### Crystals that contain oxygen: transverse speed of sound, band gap and elastic constant C12

I run PBEsol calculations in VASP for 6 crystals that contain oxygen, and the table shows the resulting transverse speed of sound, band gap and elastic constant C12.

| crystal | structure | transverse speed of sound (km/s) | band gap (eV) | C12 (GPa) |
|---|---|---|---|---|
| Sr6TiO8 | Fm-3m | 3.6 | 3.292 | 52.06 |
| Li7BiO6 | R3 | 3.5 | 2.149 | 51.24 |
| ScAlIn2O6 | P4/mmm | 3.1 | 0.000 | 150.44 |
| Ce2TiO6 | P-3m1 | 3.5 | 1.089 | 144.66 |
| InCuO | P4_322 | 0.7 | 0.000 | 53.11 |
| ZnCdO2 | P3m1 | 2.0 | 0.000 | 92.50 |

The band gap and the transverse speed of sound mostly go together. A larger band gap usually comes with a higher transverse speed of sound.